Calculated formation energy, lattice parameter b, volume per atom and lattice parameter c for 7 crystals of space group P2. Method LDA, program GPAW 26.7.0.

```
crystal    formation energy (eV/atom)   b (Å)  volume per atom (Å³)  c (Å)
HfSiSnO6                      -2.6415  6.2730                 19.56  5.673
SiSnPbO6                      -1.6936  6.2029                 19.09  5.632
SiGeSnO6                      -2.0845  5.9706                 16.95  5.447
SiSnCO6                       -1.8789  5.3963                 12.46  4.937
HfTi2VO8                      -3.2703  5.3475                 11.51  5.520
YScTa2O8                      -3.5963  5.4631                 11.46  5.107
Sc2TaNbO8                     -3.5377  5.5925                 11.14  5.023
```

The highest formation energy belongs to SiSnPbO6 (-1.6936 eV/atom) and the lowest to YScTa2O8 (-3.5963 eV/atom). Crystals with a larger volume per atom mostly have a higher formation energy as well. HfSiSnO6 vs SiSnCO6: the volume per atom of HfSiSnO6 is larger (19.56 Å³ vs 12.46 Å³), its formation energy lower (-2.6415 eV/atom vs -1.8789 eV/atom). Contrary to the trend. The 4 crystals that contain silicon average -2.0746 eV/atom in formation energy. The others average -3.4681 eV/atom.